We compute the volume per atom, lattice parameter c and formation energy of 9 crystals of space group Pmc2_1 that contain oxygen with PBEsol, using Quantum ESPRESSO, and collect the results in the table.

```
crystal    volume per atom (Å³)  c (Å)  formation energy (eV/atom)
ZnCdO2                   13.834  5.481                     -1.2279
ZnGeO2                   14.971  5.056                     -1.2977
CsRbAs2O4                20.997  7.956                     -1.5096
MgZnO2                   11.822  5.157                     -2.0787
TaVO5                    15.434  5.452                     -2.5335
TiSiO4                   18.658  5.218                     -2.9446
ZrTiO4                   18.419  6.126                     -3.2008
HfTiO4                   18.362  6.137                     -3.2550
ZrHfO4                   20.787  6.466                     -3.3955
```

The table places CsRbAs2O4 at the top in lattice parameter c, with 7.956 Å, and ZnGeO2 at the bottom, with 5.056 Å. Where the volume per atom is larger, the lattice parameter c is usually larger too. An exception is TiSiO4, whose volume per atom of 18.658 Å³ is larger than that of ZnCdO2 (13.834 Å³), while its lattice parameter c, 5.218 Å, is smaller than that of ZnCdO2, 5.481 Å. Averaged over the 3 crystals that contain zinc, the lattice parameter c comes to 5.231 Å, against 6.226 Å for the rest.